## Calculated Young's modulus and mean nearest-neighbour distance across crystals that contain calcium

Below are 9 crystals that contain calcium. For each one the table gives the Young's modulus and mean nearest-neighbour distance, as calculated with PET-OMat-S+D3(BJ) in UPET 0.3.1.

```
crystal      structure  Young's modulus (GPa)  mean nearest-neighbour distance (Å)
Ca2Ti2MnO8        C2/m                  139.5                                 1.97
Ca6SbAsN2        Fm-3m                  130.3                                 2.58
Ca3SbN           Pm-3m                  128.4                                 2.60
CaSc2Te2Se2       P2/m                   69.9                                 2.75
Ca3Ag3As2P       P-62c                  107.7                                 2.76
Ca3Ag3As2P          P3                  108.7                                 2.77
CaYScTe2Se2       P2/m                   67.8                                 2.79
BaCa2AsP          P4mm                   22.3                                 2.85
Cs2Ca2BrCl5     I4/mmm                   35.0                                 2.94
```

Crystals with a higher Young's modulus tend to have a smaller mean nearest-neighbour distance, though there are exceptions. Exceptions exist. For Ca3Ag3As2P (P3), the Young's modulus is 108.7 GPa and the mean nearest-neighbour distance 2.77 Å, for CaSc2Te2Se2 they are 69.9 GPa and 2.75 Å, so the Young's modulus of Ca3Ag3As2P (P3) is higher while its mean nearest-neighbour distance is larger. For Young's modulus, the extremes are Ca2Ti2MnO8 (139.5 GPa), with the highest value, and BaCa2AsP (22.3 GPa), with the lowest value.